### Calculated minimum optical phonon frequency and lattice parameter a for crystals of space group P4_2/mnm

Using LAMMPS with rigid-ion Morse, the minimum optical phonon frequency and lattice parameter a were calculated for 8 crystals of space group P4_2/mnm, and the results are collected in the table below.

| crystal | min. optical phonon at Γ (cm⁻¹) | a (Å) |
|---|---|---|
| Ti2Sn3O10 | 91.2 | 4.6856 |
| SnO2 | 171.3 | 4.7603 |
| MgO | 71.2 | 5.5076 |
| GeO2 | 217.8 | 4.4263 |
| ZnO | 58.3 | 5.4603 |
| TiO2 | 224.9 | 4.5718 |
| SiO2 | 265.1 | 4.2744 |
| ZrO2 | 145.4 | 4.8626 |

On the whole, the lattice parameter a tends to be smaller where the minimum optical phonon frequency is higher. SnO2 and Ti2Sn3O10 go against this tendency. SnO2 has the higher minimum optical phonon frequency of the two (171.3 cm⁻¹ against 91.2 cm⁻¹), but its lattice parameter a (4.7603 Å) is larger than that of Ti2Sn3O10 (4.6856 Å). The minimum optical phonon frequency ranges from 58.3 cm⁻¹ for ZnO up to 265.1 cm⁻¹ for SiO2.